Calculated mean nearest-neighbour distance, work function and surface energy of films with (111) faces

For 11 films with (111) faces, the mean nearest-neighbour distance, work function and surface energy were computed at the PBE level with VASP. The results are collected in the table.

| crystal | crystal structure | film | mean nearest-neighbour distance (Å) | work function (eV) | surface energy (J/m²) |
|---|---|---|---|---|---|
| In(111) | bcc | 5.5 Å | 3.193 | 4.069 | 0.3 |
| CdAu3(111) | Cu3Au type | 4.9 Å | 2.949 | 4.617 | 0.6 |
| YIn3(111) | Cu3Au type | 10.7 Å | 3.222 | 3.939 | 0.7 |
| Au(111) | fcc | 11.8 Å | 2.937 | 5.223 | 0.7 |
| Pd3Sn(111) | Cu3Au type | 4.7 Å | 2.797 | 4.854 | 1.1 |
| Cu(111) | fcc | 12.6 Å | 2.557 | 4.767 | 1.3 |
| FePd3(111) | Cu3Au type | 4.5 Å | 2.582 | 5.003 | 1.4 |
| Ni3Pt(111) | Cu3Au type | 8.4 Å | 2.543 | 5.172 | 1.7 |
| NbZn3(111) | Cu3Au type | 9.1 Å | 2.629 | 4.173 | 1.8 |
| Fe3Pt(111) | Cu3Au type | 6.5 Å | 2.620 | 4.823 | 1.9 |
| Fe(111) | bcc | 6.5 Å | 2.392 | 3.947 | 2.7 |

The surface energy is mostly lower where the mean nearest-neighbour distance is larger. An exception is formed by NbZn3(111) and Cu(111): the mean nearest-neighbour distance of NbZn3(111) (2.629 Å) is larger than that of Cu(111) (2.557 Å), yet its surface energy (1.8 J/m²) is higher than that of Cu(111) (1.3 J/m²). The largest mean nearest-neighbour distance in the table is found for YIn3(111) (3.222 Å), the smallest for Fe(111) (2.392 Å).